Listed here are 6 crystals that contain sulfur together with their effective electron mass and band gap, which were obtained from LDA calculations in GPAW 26.7.0. The geometries used here come from an earlier relaxation with r2SCAN. The column of mean atomic masses is derived from the formulas rather than computed.

```
crystal      structure  electron mass (mₑ)  band gap (eV)  mean atomic mass (u)
MgZnSeS           P3m1               0.164          1.599                    50
GaIn3Cd2S8          C2               0.175          0.779                    64
Mg3Zn3SeS5        P3m1               0.186          1.631                    42
LiInS2        I4_1/amd               0.489          0.838                    46
Ca3SeS2          P-6m2               0.593          1.782                    44
GeSeS       I2_12_12_1               0.658          1.737                    61
```

With 1.782 eV, Ca3SeS2 shows the largest band gap in the table, while the smallest band gap, 0.779 eV, belongs to GaIn3Cd2S8. Moving to entries with a larger effective electron mass, one usually finds that the band gap is larger as well. One deviation concerns GaIn3Cd2S8 and MgZnSeS, where the effective electron mass is larger for GaIn3Cd2S8 (0.175 mₑ, compared with 0.164 mₑ for MgZnSeS) but the band gap of GaIn3Cd2S8 (0.779 eV) is smaller than that of MgZnSeS (1.599 eV).